None of the numbers below were measured. The volume per atom and formation energy of these 14 crystals that contain silicon were calculated with SevenNet-l3i5 in SevenNet. One property here is not a result of the calculations at all: the mean atomic mass follows from the formula alone.

\begin{tabular}{lrrrr}
\hline
crystal & structure & mean atomic mass (u) & volume per atom (Å³) & formation energy (eV/atom) \\
\hline
SiGeO4 & I4\_1/amd & 27.45 & 9.496 & -1.86 \\
LiSiBO4 & I-4 & 15.69 & 9.753 & -2.57 \\
ZrSiO4 & P2\_12\_12 & 30.55 & 10.390 & -2.77 \\
SiCO4 & Cc & 17.35 & 11.005 & -1.80 \\
ZrHf2SiO8 & Amm2 & 50.36 & 11.204 & -3.06 \\
Ti2SiN & R3m & 34.46 & 12.510 & -1.24 \\
NbMoSiC & R3m & 57.24 & 13.612 & -0.38 \\
V4Co4Si3Ge & P-43m & 49.70 & 13.620 & -0.40 \\
HfTaNiSi2 & I-4m2 & 94.86 & 15.836 & -0.48 \\
Pd7Si2Ge2 & P3m1 & 86.03 & 15.989 & -0.45 \\
TiSiO4 & P2 & 23.32 & 16.952 & -2.89 \\
LaZn3Si2 & P6/mmm & 65.20 & 18.469 & -0.22 \\
Si5Ge6Sn & C2 & 57.91 & 22.938 & 0.03 \\
Ag2SiSe3 & Cmc2\_1 & 80.12 & 25.443 & -0.27 \\
\hline
\end{tabular}

A larger volume per atom mostly comes with a higher mean atomic mass. TiSiO4 and ZrHf2SiO8 go against this trend. TiSiO4 has the larger volume per atom (16.952 Å³ against 11.204 Å³), yet its mean atomic mass is lower, at 23.32 u against 50.36 u. The same thing happens with Si5Ge6Sn and HfTaNiSi2. With 22.938 Å³, Si5Ge6Sn has the larger volume per atom of the two (HfTaNiSi2 has 15.836 Å³), and still its mean atomic mass is lower, at 57.91 u against 94.86 u for HfTaNiSi2. Whether all of these crystals can be made remains an open question that calculations of this kind do not answer, and some exist only on paper.